# Calculated lattice parameter a and density of crystals of space group P-43m

For 11 crystals of space group P-43m, the lattice parameter a and density were calculated with optB86b-vdW, using VASP 6.6.1. The values are collected below. The mean atomic mass is read off the formula, so it does not depend on the calculations.

| crystal | a (Å) | mean atomic mass (u) | density (g/cm³) |
|---|---|---|---|
| Ga4As3N | 5.4128 | 65 | 5.4 |
| ScAl3N4 | 4.5136 | 23 | 3.3 |
| KVCu3S4 | 5.7568 | 45 | 3.6 |
| MgCd3Se4 | 6.0965 | 85 | 5.0 |
| KMnCu3S4 | 5.7295 | 46 | 3.6 |
| In4PN3 | 5.2459 | 67 | 6.1 |
| SiSn3C4 | 4.8945 | 54 | 6.1 |
| ZnCd3Se4 | 6.0290 | 90 | 5.4 |
| Cd3HgSe4 | 6.1615 | 107 | 6.1 |
| In4As3N | 5.8557 | 87 | 5.8 |
| Al4As3N | 5.3567 | 43 | 3.7 |

Replacing one element by the next heavier one of its group raises the density each time: Al4As3N 3.7 g/cm³, Ga4As3N 5.4 g/cm³, In4As3N 5.8 g/cm³. In most cases a crystal whose mean atomic mass is higher than another's also has a density that is higher. Compare ZnCd3Se4 and SiSn3C4: the mean atomic mass is 90 u for ZnCd3Se4 and 54 u for SiSn3C4, while the density is 5.4 g/cm³ and 6.1 g/cm³. So here the higher mean atomic mass goes with the lower density. Volume per atom: 27.39 Å³ for ZnCd3Se4, 14.66 Å³ for SiSn3C4. This explains why ZnCd3Se4 is the less dense of the two although its atoms are heavier. Density is mass over volume, and here the volume wins.